I ran HSE06+D3(BJ)-ATM calculations in the unnamed code for 8 crystals that contain tellurium. The table gives their minimum direct gaps. The structures were not relaxed with the method used here. That step was done with PBEsol. The mean atomic mass was not calculated. It is read off from the formula of each crystal.

```json
[
  {"crystal": "Cd5HgTe6", "structure": "P3m1", "minimum direct gap (eV)": 1.17, "mean atomic mass (u)": 127},
  {"crystal": "La2TeS2", "structure": "P-3m1", "minimum direct gap (eV)": 2.98, "mean atomic mass (u)": 94},
  {"crystal": "Mg2Zn3Te5", "structure": "R3m", "minimum direct gap (eV)": 2.43, "mean atomic mass (u)": 88},
  {"crystal": "CdCu2SnTe2S2", "structure": "Fmm2", "minimum direct gap (eV)": 0.51, "mean atomic mass (u)": 85},
  {"crystal": "Cd6TeSeS4", "structure": "P3m1", "minimum direct gap (eV)": 0.54, "mean atomic mass (u)": 84},
  {"crystal": "Zn3HgTeS3", "structure": "Cm", "minimum direct gap (eV)": 0.95, "mean atomic mass (u)": 78},
  {"crystal": "Mg4As2Te", "structure": "P-6m2", "minimum direct gap (eV)": 1.62, "mean atomic mass (u)": 54},
  {"crystal": "Mg6TeSeS4", "structure": "P3m1", "minimum direct gap (eV)": 2.10, "mean atomic mass (u)": 40}
]
```

Sorting by minimum direct gap doesn't bring the mean atomic mass into any clear order. Averaged over the 3 crystals that contain cadmium, the minimum direct gap is 0.74 eV. For the rest it is 2.02 eV. The largest minimum direct gap belongs to La2TeS2, with 2.98 eV. The smallest belongs to CdCu2SnTe2S2, with 0.51 eV.